We look at the electronic permittivity, maximum zone-centre phonon frequency without LO shift and band gap of 6 crystals of space group P4/mbm that contain fluorine. The numbers are calculated, not measured. The method is PBE, and the program is VASP. Note the difference in origin: the mean atomic mass is set by the formula, while the other values are calculated.

```
crystal  electronic relative permittivity  max. phonon at Γ, no LO shift (cm⁻¹)  mean atomic mass (u)  band gap (eV)
RbTlF4                                2.5                                 481.5                  61.0          2.206
K3TiF7                                2.2                                 613.6                  27.1          3.189
Rb2BrF                                2.4                                 208.0                  67.5          3.586
RbBF4                                 2.3                                1298.0                  28.7          6.003
RbScF4                                2.2                                 572.5                  34.4          6.053
RbAlF4                                2.0                                 643.3                  31.4          6.921
```

The maximum zone-centre phonon frequency without LO shift is highest for RbBF4 (1298.0 cm⁻¹). It is lowest for Rb2BrF (208.0 cm⁻¹). Look at the mean atomic mass and the maximum zone-centre phonon frequency without LO shift side by side. Where the mean atomic mass is higher, the maximum zone-centre phonon frequency without LO shift is mostly lower. An exception appears with RbBF4 and K3TiF7. Of the two, RbBF4 has the higher mean atomic mass: 28.7 u versus 27.1 u. Its maximum zone-centre phonon frequency without LO shift, however, is higher: 1298.0 cm⁻¹ versus 613.6 cm⁻¹.